# Point defects in crystals that contain vanadium compared by change in volume per atom and distance to the site's neighbours

Calculations with SevenNet-0 in SevenNet 0.13.0 give the change in volume per atom and distance to the site's neighbours of the 10 point defects in crystals that contain vanadium collected in the table.

| crystal | crystal structure | defect | change in volume (%) | mean distance to neighbours (Å) |
|---|---|---|---|---|
| V | bcc | W-doped, cell of 32 atoms | 0.489 | 2.64 |
| VB2 | P6/mmm | Mn-doped, cell of 24 atoms | -0.713 | 2.25 |
| ZrV2 | I4_1/amd | 25% Ta, +2.4% biaxial strain in the (001) plane | -1.916 | 3.04 |
| TiVO3 | R3c | Mn-doped, cell of 40 atoms | 0.417 | 2.20 |
| V2ZnO6 | C2 | Ti-doped, cell of 36 atoms | -1.496 | 1.78 |
| V3Ir | Pm-3n | Ru-doped, cell of 32 atoms | -0.369 | 2.66 |
| NbVIr2O8 | Pmmm | N-doped, cell of 24 atoms | -0.046 | 1.97 |
| TiVFe2 | P4/mmm | 25% Sc, +1% biaxial strain in the (001) plane | 2.183 | 2.70 |
| VSi3C4 | P3m1 | P-doped, cell of 32 atoms | 3.930 | 2.19 |
| VBi2AsO8 | I-4 | Si-doped, cell of 24 atoms | 2.895 | 2.41 |

In this table, change in volume per atom and distance to the site's neighbours show no clear relation to each other. Of all the crystals listed, P-doped VSi3C4 has the largest change in volume per atom (3.930 %) and ZrV2 with 25% Ta the smallest (-1.916 %).